# Calculated band gaps of crystals of two elements

LDA+U calculations performed in the unnamed plane-wave code provide the band gaps of the 11 crystals of two elements collected here. The mean atomic mass is included for reference. It is derived from the formula rather than from the calculations.

```
crystal   structure  band gap (eV)  mean atomic mass (u)
MgO       rock salt           5.03                 20.15
Li2O          Pn-3m           2.84                  9.96
NiO            R-3m           2.66                 37.35
TiO2       P4_2/mnm           2.28                 26.62
Al4O5          Cmcm           1.09                 20.88
Cu2O          Pn-3m           1.07                 47.70
Fe4O5          Cmcm           0.00                 33.71
CdO       rock salt           0.00                 64.20
TiS2       P4_2/mnm           0.00                 37.33
YGa3     Cu3Au type           0.00                 74.52
LaGa3    Cu3Au type           0.00                 87.02
```

Mean atomic mass and band gap are negatively correlated in this set: crystals whose mean atomic mass is higher mostly have a smaller band gap. One exception concerns Cu2O and Fe4O5. The mean atomic mass is higher for Cu2O (47.70 u) than for Fe4O5 (33.71 u), whereas the band gap is larger for Cu2O (1.07 eV) than for Fe4O5 (0.00 eV). For NiO and TiS2, the mean atomic mass is almost the same (37.35 u versus 37.33 u), whereas the band gap differs clearly (2.66 eV versus 0.00 eV).